### Computed Young's modulus, mean nearest-neighbour distance, Poisson's ratio and maximum zone-centre phonon frequency without LO shift of crystals that contain gallium

For 9 crystals that contain gallium, Young's modulus, mean nearest-neighbour distance, Poisson's ratio and maximum zone-centre phonon frequency without LO shift were calculated with PBE in the unnamed code and are tabulated below.

| crystal | structure | Young's modulus (GPa) | mean nearest-neighbour distance (Å) | Poisson's ratio | max. phonon at Γ, no LO shift (cm⁻¹) |
|---|---|---|---|---|---|
| Ga3InSb4 | Amm2 | 62 | 2.71 | 0.2541 | 198.94 |
| SrAl2GaSi | P-3m1 | 66 | 2.70 | 0.2859 | 345.82 |
| GaInAsN | I2_12_12_1 | 102 | 2.21 | 0.2919 | 482.22 |
| GaInAs2N4 | P3m1 | 75 | 2.01 | 0.3855 | 588.23 |
| AlGa6N7 | C2/m | 358 | 2.10 | 0.2231 | 615.30 |
| Sc3GaO6 | R-3 | 188 | 2.05 | 0.2777 | 625.06 |
| ScGaO3 | R-3c | 177 | 1.88 | 0.2938 | 636.68 |
| GaFe3C | Pm-3m | 250 | 2.04 | 0.3101 | 637.25 |
| Sr2GaSbO6 | P4/mmm | 220 | 2.12 | 0.2363 | 701.85 |

Crystals with a higher maximum zone-centre phonon frequency without LO shift mostly have a higher Young's modulus as well. Counter to this, the Young's modulus of ScGaO3 (177 GPa) is lower than that of AlGa6N7 (358 GPa), although ScGaO3 has the higher maximum zone-centre phonon frequency without LO shift (636.68 cm⁻¹ against 615.30 cm⁻¹).